# Calculated electron affinity and band gap across films that contain oxygen

Below are 10 films that contain oxygen. For each one the table gives the electron affinity and band gap, as calculated with HSE06 in VASP 6.6.1. The geometries come from an earlier relaxation with r2SCAN.

| crystal | crystal structure | film | electron affinity (eV) | band gap (eV) |
|---|---|---|---|---|
| Y2HfO5(001) | Cmcm | 16.1 Å | 1.180 | 4.2 |
| ZrO2(001) | P4_2/mnm | 8.1 Å | 1.576 | 4.6 |
| MgO(11-20) | wurtzite | 5.0 Å | 2.198 | 4.2 |
| MgSc2GeO6(010) | P2_1/c | 8.0 Å | 2.813 | 4.5 |
| MnSeO3(100) | Pnma | 6.0 Å | 3.105 | 3.8 |
| ZrTiO4(001) | C2/m | 21.7 Å | 3.127 | 4.1 |
| Al3GaO6(11-20) | R-3 | 7.3 Å | 3.977 | 5.0 |
| CuBiSeO(100) | P4/nmm | 9.7 Å | 4.016 | 0.7 |
| Cu2O(311) | Pn-3m | 7.6 Å | 4.968 | 0.7 |
| AuO(110) | P2_1/c | 14.0 Å | 6.328 | 0.5 |

Crystals with a larger band gap tend to have a smaller electron affinity, though there are exceptions. Exceptions exist. Take Al3GaO6(11-20): its band gap, 5.0 eV, is larger than that of Y2HfO5(001), 4.2 eV. Yet its electron affinity, 3.977 eV, is larger than that of Y2HfO5(001), 1.180 eV. The table spans band gap values from 0.5 eV for AuO(110) up to 5.0 eV for Al3GaO6(11-20).